The table below lists the formation energy and density of states near the Fermi level of 8 crystals of two elements, calculated with PBE in GPAW. Unlike the other columns, the mean atomic mass is taken from the formula rather than from any calculation.

| crystal | structure | mean atomic mass (u) | formation energy (eV/atom) | DOS within 0.2 eV of the Fermi level (states/eV per atom) |
|---|---|---|---|---|
| HfNb | Cmmm | 135.7 | 0.135 | 1.66 |
| CuF2 | P2_1/c | 33.8 | -1.441 | 0.70 |
| Mo2C | P-31m | 68.0 | -0.175 | 0.69 |
| NiSb | NiAs type | 90.2 | -0.268 | 0.54 |
| NiCu6 | C2/m | 62.9 | 0.009 | 0.43 |
| Ag4Pd | Ccce | 107.6 | 0.206 | 0.29 |
| Si2Sn | Imma | 58.3 | 0.123 | 0.13 |
| YB6 | Pm-3m | 22.0 | -0.404 | 0.13 |

On the whole, the formation energy follows the mean atomic mass: where the mean atomic mass is higher, the formation energy is usually higher too. An exception is NiSb: its mean atomic mass (90.2 u) is higher than that of Si2Sn (58.3 u), yet its formation energy (-0.268 eV/atom) is lower than that of Si2Sn (0.123 eV/atom). The formation energy ranges from -1.441 eV/atom for CuF2 to 0.206 eV/atom for Ag4Pd.